I used MACE 0.3.16 with MACE-MPA-0 to calculate the density and volume per atom of 14 crystals of space group P-42m, and the table lists the results. The mean atomic mass is fixed by the formula of each crystal and is therefore not a calculated result.

```
crystal,mean atomic mass (u),density (g/cm³),volume per atom (Å³)
Si14GePb,42,3.2,21.659
CaZn6CdS8,50,3.8,22.170
NaLiTiCu2Se4,58,4.0,24.323
Sc2CdSe4,74,4.0,30.706
Zr2HfTiS8,55,4.5,20.306
ScAlGa2N4,33,4.6,12.087
YScGa2N4,41,4.8,14.095
AlGaIn2As4,78,4.9,26.578
NaSr2LaTi4O12,36,5.0,12.038
ScGa2InN4,44,5.5,13.448
NaSrLaTi4PbO12,42,5.8,12.128
ZrHf2SiO8,50,7.8,10.737
ZrHf2GeO8,54,8.2,10.957
Al5Ga3Au4,94,8.3,18.946
```

Crystals with a larger volume per atom mostly have a lower density. Al5Ga3Au4 does not fit this tendency: its volume per atom is larger than that of NaSr2LaTi4O12 (18.946 Å³ against 12.038 Å³), yet its density is higher (8.3 g/cm³ against 5.0 g/cm³). Although the atoms of Al5Ga3Au4 take up more room than those of NaSr2LaTi4O12, Al5Ga3Au4 has the higher density, because its mean atomic mass is 94 u compared with 36 u. Crystals that contain oxygen, of which there are 4, average 6.7 g/cm³ in density, while the others average 4.8 g/cm³. Among these crystals, the density reaches its maximum of 8.3 g/cm³ for Al5Ga3Au4 and its minimum of 3.2 g/cm³ for Si14GePb.